## Formation energy and volume per atom in a set of crystals of four elements

The table below gives the formation energy and volume per atom of 15 crystals of four elements. I calculated all values with vdW-DF-cx in SIESTA.

```
crystal             formation energy (eV/atom)  volume per atom (Å³)
MgSc6CdC2 (Fm-3m)                      −0.4637                 18.85
InCuAgRu (Pmmm)                         0.1864                 15.54
LiTaCu2S4 (P-42m)                      −0.8660                 22.47
Ga4SbAs2P (R3m)                        −0.2488                 24.37
SrCaHf2O6 (P4/mmm)                     −3.5486                 13.80
Zr2Hf2CN3 (C2/m)                       −1.9454                 11.99
Zn2Sn2As3P (C2)                        −0.1177                 25.33
Sc2AlGaN4 (P4/mmm)                     −1.5673                 10.36
SrCaTa2O6 (P4/mmm)                     −3.0981                 12.94
Li2BiSbO6 (R3)                         −1.4542                 12.26
TiZnCu2S4 (I-42m)                      −0.9054                 18.74
Mn3AlAuO8 (Cm)                         −1.7967                 10.39
TaReWP3 (Cm)                           −0.5212                 14.71
ZrTaSi2Ge2 (C2)                        −0.4789                 16.23
Lu4Ag2AuRu (R-3m)                      −0.5150                 20.43
```

The table shows a general trend of larger volumes per atom in crystals with higher formation energies. InCuAgRu does not fit this tendency: its formation energy is higher than that of LiTaCu2S4 (0.1864 eV/atom against −0.8660 eV/atom), yet its volume per atom is smaller (15.54 Å³ against 22.47 Å³). Taking the 4 crystals that contain oxygen as a group, I obtain a mean formation energy of −2.4744 eV/atom, against −0.6766 eV/atom for all other entries. At 0.1864 eV/atom, the formation energy of InCuAgRu is the highest in the set. The lowest formation energy belongs to SrCaHf2O6, with −3.5486 eV/atom.